Below are formation energy and density for 12 crystals of space group R-3 that contain nickel. The values were computed with PBEsol, using VASP. The mean atomic mass is not a calculated result. It follows from the formula.

| crystal | formation energy (eV/atom) | density (g/cm³) | mean atomic mass (u) |
|---|---|---|---|
| Ba2NiB6O12 | -2.486 | 4.178 | 28 |
| MgNi4S6 | -0.498 | 4.798 | 41 |
| FeNi3S8 | -0.446 | 4.947 | 41 |
| CoNiS3 | -0.457 | 5.117 | 43 |
| BaNi2As2O8 | -1.499 | 5.348 | 41 |
| BaNi2Bi2O8 | -1.138 | 6.387 | 62 |
| CoNiSe3 | -0.322 | 7.196 | 71 |
| La3Ni2 | -0.235 | 7.377 | 107 |
| NiMo6Te8 | -0.151 | 8.120 | 110 |
| La2NiHgO6 | -2.064 | 8.171 | 63 |
| Ni3PtAs8 | -0.343 | 8.321 | 81 |
| NiPt3As8 | -0.474 | 9.939 | 104 |

NiPt3As8 has the highest density in the table (9.939 g/cm³), Ba2NiB6O12 the lowest (4.178 g/cm³). Crystals with a higher mean atomic mass mostly have a higher density as well.

One exception: La3Ni2, with mean atomic mass 107 u, has a density of 7.377 g/cm³, while La2NiHgO6, with mean atomic mass 63 u, has 8.171 g/cm³. So La3Ni2 has the higher mean atomic mass but its density is lower. Although the atoms of La3Ni2 are heavier on average, it is the less dense of the two. The reason is its larger volume per atom: 24.045 Å³, compared with 12.866 Å³ for La2NiHgO6. NiMo6Te8 and Ni3PtAs8 form another exception: NiMo6Te8 has the higher mean atomic mass (110 u against 81 u), yet its density is lower (8.120 g/cm³ against 8.321 g/cm³).